### The maximum atomic spin moment and maximum gap near the Fermi level of point defects in crystals that contain oxygen compared

Here we look at 13 point defects in crystals that contain oxygen. Their maximum atomic spin moment and maximum gap near the Fermi level, given in the table, come from calculations with revPBE+D3(BJ) carried out in CP2K. Before these calculations, the structures were relaxed with PBEsol, a different method.

| crystal | crystal structure | defect | max. spin moment of an atom (μB) | max. gap near the Fermi level (eV) |
|---|---|---|---|---|
| In2PO5 | P-1 | N-doped, cell of 32 atoms | 0.56 | 1.0 |
| GeO2 | I4_1/amd | Ag-doped, cell of 30 atoms | 0.31 | 1.0 |
| Si3SnO8 | Cmmm | As-doped, cell of 48 atoms | 1.09 | 1.5 |
| MgZn2O3 | I-4m2 | Mg vacancy, −2.4% biaxial strain in the (001) plane, cell of 29 atoms | 0.30 | 1.6 |
| Ge2N2O | Cmc2_1 | Ge vacancy, cell of 29 atoms | 1.00 | 1.6 |
| MgZnSi2O6 | R3 | F interstitial, cell of 41 atoms | 0.61 | 2.0 |
| Al2SiO5 | Pnma | Sn-doped, cell of 32 atoms | 0.64 | 2.0 |
| MgSiO3 | C2/m | N-doped, cell of 30 atoms | 0.90 | 2.4 |
| SiGeN2O | Cm | Ge vacancy, cell of 29 atoms | 1.06 | 2.5 |
| SrSnO3 | Imma | Sr-on-Sn antisite, cell of 30 atoms | 0.24 | 2.6 |
| AlGaO3 | R-3 | Al interstitial, cell of 41 atoms | 0.46 | 2.6 |
| Al2GaInO6 | R3 | Ga vacancy, cell of 39 atoms | 0.47 | 3.2 |
| SiO2 | P4_12_12 | Si vacancy, cell of 23 atoms | 0.92 | 3.9 |

The maximum atomic spin moment is largest for As-doped Si3SnO8, at 1.09 μB, and smallest for the Sr-on-Sn antisite in SrSnO3, at 0.24 μB. No clear connection between the maximum gap near the Fermi level and the maximum atomic spin moment can be read from these values. If we split the table, the 6 crystals that contain silicon come to a mean maximum atomic spin moment of 0.87 μB, and the remaining ones to 0.48 μB.